The table below lists the electron affinity, minimum direct gap and ionisation energy of 10 films with (101) faces, which I calculated with LDA in GPAW 26.7.0.

| crystal | crystal structure | film | electron affinity (eV) | minimum direct gap (eV) | ionisation energy (eV) |
|---|---|---|---|---|---|
| C(101) | I4/mmm | 10.8 Å, H-capped | 1.105 | 3.030 | 3.18 |
| Ge(101) | I4/mmm | 10.3 Å, H-capped | 4.026 | 1.248 | 4.48 |
| TlSe(101) | I4/mcm | 7.8 Å | 4.508 | 0.713 | 5.00 |
| InTlSe2(101) | I4/mcm | 7.6 Å | 3.943 | 1.329 | 5.06 |
| InTlTe2(101) | I4/mcm | 5.4 Å | 4.245 | 0.854 | 5.10 |
| Ge3Se2O4(101) | – | 7 Å, Se at the surface | 4.823 | 0.823 | 5.45 |
| Ge3S2O4(101) | – | 7 Å, S at the surface | 5.366 | 1.085 | 6.40 |
| YClO(101) | P4/nmm | 6.6 Å | 2.422 | 4.311 | 6.73 |
| GeO2(101) | – | 7 Å, O at the surface | 6.682 | 1.138 | 7.82 |
| SiO2(101) | P4_12_12 | 8.0 Å | 3.466 | 5.410 | 8.88 |

I find the largest minimum direct gap for SiO2(101), at 5.410 eV, and the smallest for TlSe(101), at 0.713 eV. If I compare two crystals from the table, the one with the larger minimum direct gap more often than not has the smaller electron affinity. Compare GeO2(101) and TlSe(101). The minimum direct gap is 1.138 eV for GeO2(101) and 0.713 eV for TlSe(101), the electron affinity 6.682 eV and 4.508 eV. Here the crystal with the larger minimum direct gap has the larger electron affinity, contrary to the trend. Among the 4 crystals that contain germanium, the minimum direct gap averages 1.073 eV. Among the others it averages 2.608 eV.